This entry collects gap between filled and empty levels and defect formation energy of 9 point defects in crystals that contain lutetium, each obtained with PBE in Quantum ESPRESSO.

\begin{tabular}{lrrrr}
\hline
crystal & crystal structure & defect & gap between filled and empty levels (eV) & defect formation energy (eV) \\
\hline
Lu2CdS4 & spinel & H interstitial, cell of 29 atoms & 0.00 & 1.649 \\
LuBi2ClO4 & P4/mmm & Bi interstitial, cell of 33 atoms & 0.00 & 4.933 \\
LuAlO3 & Cm & Lu vacancy (7-fold site), cell of 29 atoms & 0.00 & 11.718 \\
LuY3O6 & R3 & F interstitial, cell of 31 atoms & 0.00 & -0.800 \\
LuScSi2O7 & C2 & F interstitial, cell of 34 atoms & 0.00 & -0.116 \\
LuVO4 & I4\_1/a & V vacancy, cell of 23 atoms & 0.00 & 15.499 \\
Lu2TaNbSi4O16 & P-4m2 & O vacancy (site 2 of 4), cell of 23 atoms & 0.66 & 5.215 \\
LuAl3O6 & Cm & O vacancy (site 3 of 6), cell of 29 atoms & 2.47 & 6.471 \\
Lu2Si2O7 & C2/m & O interstitial, cell of 34 atoms & 4.06 & 1.737 \\
\hline
\end{tabular}

No clear link between gap between filled and empty levels and defect formation energy appears among these crystals. The defect formation energy ranges from -0.800 eV for the F interstitial in LuY3O6 to 15.499 eV for the V vacancy in LuVO4.

Each defect is neutral, and atoms that are added or removed are exchanged with the pure elements.